Mean nearest-neighbour distance and work function for a set of films with (110) faces that contain palladium

For 13 films with (110) faces that contain palladium, the mean nearest-neighbour distance and work function were computed with r2SCAN, using the unnamed code. The results are given in the table.

| crystal | crystal structure | film | mean nearest-neighbour distance (Å) | work function (eV) |
|---|---|---|---|---|
| La3InCu6Pd2(110) | – | 7 Å, Pd at the surface | 2.71 | 3.03 |
| AuPd(110) | P4/mmm | 12.0 Å | 2.82 | 5.32 |
| ScPdSb(110) | half-Heusler | 6.7 Å | 2.68 | 3.97 |
| Pd4As4TeSe3(110) | – | 9 Å, Te at the surface | 2.46 | 4.81 |
| Pd2Ir7Ru5Si14(110) | – | 15 Å, Pd at the surface | 2.45 | 4.91 |
| AlPd(110) | P2_13 | 3.4 Å | 2.44 | 4.48 |
| Pd4As4Se3S(110) | – | 9 Å, S at the surface | 2.38 | 5.24 |
| Zn2AuPd(110) | Heusler | 8.8 Å | 2.62 | 4.82 |
| Cu5Pd2(110) | – | 9 Å, Pd at the surface | 2.52 | 4.74 |
| CuPd(110) | CsCl type | 10.5 Å | 2.56 | 5.03 |
| ScInPdPt(110) | F-43m | 9.2 Å | 2.73 | 4.09 |
| PdAsSe(110) | P2_13 | 8.6 Å | 2.41 | 5.18 |
| PdPt2(110) | I4/mmm | 9.8 Å | 2.74 | 5.47 |

PdPt2(110) has the largest work function in the table (5.47 eV), and La3InCu6Pd2(110) the smallest (3.03 eV). For this set of crystals, the work function does not follow the mean nearest-neighbour distance in any obvious way. With mean nearest-neighbour distances of 2.73 Å and 2.74 Å, ScInPdPt(110) and PdPt2(110) are hardly different in this respect. Their work functions, 4.09 eV and 5.47 eV, are clearly apart.